The table lists 7 point defects in crystals that contain oxygen with their maximum atomic spin moment, maximum gap near the Fermi level and distance to the site's neighbours, all calculated with HSEsol in the unnamed plane-wave code.

| crystal | crystal structure | defect | max. spin moment of an atom (μB) | max. gap near the Fermi level (eV) | mean distance to neighbours (Å) |
|---|---|---|---|---|---|
| SiO2 | Ibam | H-doped, cell of 54 atoms | 0.13 | 3.860 | 1.796 |
| Ta2O5 | Cmmm | 10% H | 0.17 | 3.407 | 1.897 |
| ZrO2 | P2_1/c | Bi-doped, cell of 48 atoms | 0.18 | 2.669 | 2.238 |
| Y2O3 | Ia-3 | Pb-doped, cell of 40 atoms | 0.22 | 2.773 | 2.338 |
| Ca2Nb2O7 | Fd-3m | Na-doped, cell of 44 atoms | 0.46 | 2.256 | 2.332 |
| LiNbO3 | R-3 | Ru-doped, cell of 40 atoms | 1.70 | 3.036 | 1.939 |
| BiFeO3 | R3c | Cu-doped, cell of 40 atoms | 4.04 | 2.077 | 1.986 |

In most cases a crystal whose maximum gap near the Fermi level is larger than another's has a maximum atomic spin moment that is smaller. Ru-doped LiNbO3 and Bi-doped ZrO2 go the other way. Although the maximum gap near the Fermi level of Ru-doped LiNbO3 is larger (3.036 eV versus 2.669 eV), its maximum atomic spin moment of 1.70 μB is larger than the 0.18 μB found for Bi-doped ZrO2.